### The band gap and volume per atom of crystals that contain oxygen

The table lists 18 crystals that contain oxygen with their band gap and volume per atom. All values were calculated with AM05 in SIESTA 5.4.2.

| crystal | structure | band gap (eV) | volume per atom (Å³) |
|---|---|---|---|
| LaB2BrO4 | P-1 | 3.49 | 14.0 |
| TaInO4 | P2/c | 3.45 | 12.2 |
| MgO | P6_3/mmc | 3.20 | 11.4 |
| ZrTi3O8 | P2 | 2.79 | 10.7 |
| Sr2ZrSnS2O4 | I4/m | 2.23 | 17.0 |
| SiO2 | fluorite | 1.90 | 7.8 |
| KLaTi2O6 | I-42m | 1.90 | 11.8 |
| Ga2O3 | R3m | 1.76 | 10.5 |
| ScGaCu2O4 | P-3m1 | 1.02 | 11.9 |
| MgZn6CdO8 | Pm | 0.83 | 12.5 |
| SnPbO3 | cubic perovskite | 0.71 | 13.9 |
| Zn3CdO4 | P-43m | 0.47 | 12.7 |
| Li2NbBiO6 | Amm2 | 0.00 | 15.4 |
| AlFeBi2O6 | C2/m | 0.00 | 11.0 |
| LaTi2SbO6 | Cm | 0.00 | 12.2 |
| ZnCd3O4 | Cmmm | 0.00 | 12.2 |
| GeNi2O4 | I-42m | 0.00 | 12.6 |
| Sr2HfRuO6 | I4/m | 0.00 | 12.8 |

The volume per atom does not follow the band gap in any clear way here.